I calculated band gap and effective hole mass for 7 crystals that contain molybdenum with vdW-DF, using SIESTA. The results are collected in the table below. Before these calculations, I had relaxed the crystal structures with PBE+D3(BJ). Some of these crystals exist only on paper, and calculations like these do not show whether they can all be made.

```
crystal           band gap (eV)  hole mass (mₑ)
W3MoSe8 (Pmm2)             0.86            0.84
WMoSe2S2 (Cm)              0.86            0.75
MoTeSe (Cm)                0.57            1.41
Mo2Se3S (P2_1/m)           0.76            0.90
Mo2TeSeS2 (Pm)             0.38            3.39
WMoSe4 (P-6m2)             0.85            0.87
WMoSe2S2 (P-6m2)           0.59            0.75
```

Crystals with a larger band gap mostly have a smaller effective hole mass. An exception is WMoSe4: its band gap (0.85 eV) is larger than that of WMoSe2S2 (P-6m2) (0.59 eV), yet its effective hole mass (0.87 mₑ) is larger than that of WMoSe2S2 (P-6m2) (0.75 mₑ). The mean band gap is 0.79 eV for the 4 crystals that contain tungsten and 0.57 eV for those that do not.